This page collects the elastic constant C44, elastic constant C13, maximum zone-centre phonon frequency without LO shift and shear modulus of 8 crystals that contain magnesium, as calculated with PET-OMat-S in UPET.

| crystal | C44 (GPa) | C13 (GPa) | max. phonon at Γ, no LO shift (cm⁻¹) | shear modulus (GPa) |
|---|---|---|---|---|
| LiMg10Pb (P-62m) | 14.74 | 19.4 | 263.3 | 14.97 |
| CaMg4Sc (P-6m2) | 15.26 | 20.4 | 330.1 | 18.09 |
| Mg3Sb2 (P-3m1) | 13.94 | 25.0 | 237.7 | 14.48 |
| MgMnTe2 (P3m1) | 9.99 | 25.1 | 261.9 | 11.50 |
| MgHg5S6 (P3m1) | 14.89 | 35.5 | 332.6 | 16.40 |
| LuMgZn3In3 (P-4m2) | 13.82 | 36.1 | 209.8 | 16.84 |
| MgCo6Si6 (P6/mmm) | 90.30 | 97.9 | 502.5 | 105.44 |
| MgOsO3 (R-3) | 92.58 | 127.2 | 714.1 | 62.11 |

The elastic constant C44 and the maximum zone-centre phonon frequency without LO shift go roughly together in this table, in that a higher elastic constant C44 usually comes with a higher maximum zone-centre phonon frequency without LO shift. Comparing CaMg4Sc and MgHg5S6 shows an exception. The elastic constant C44 is higher for CaMg4Sc (15.26 GPa) than for MgHg5S6 (14.89 GPa). The maximum zone-centre phonon frequency without LO shift, however, is lower for CaMg4Sc (330.1 cm⁻¹) than for MgHg5S6 (332.6 cm⁻¹). The maximum zone-centre phonon frequency without LO shift ranges from 209.8 cm⁻¹ for LuMgZn3In3 up to 714.1 cm⁻¹ for MgOsO3.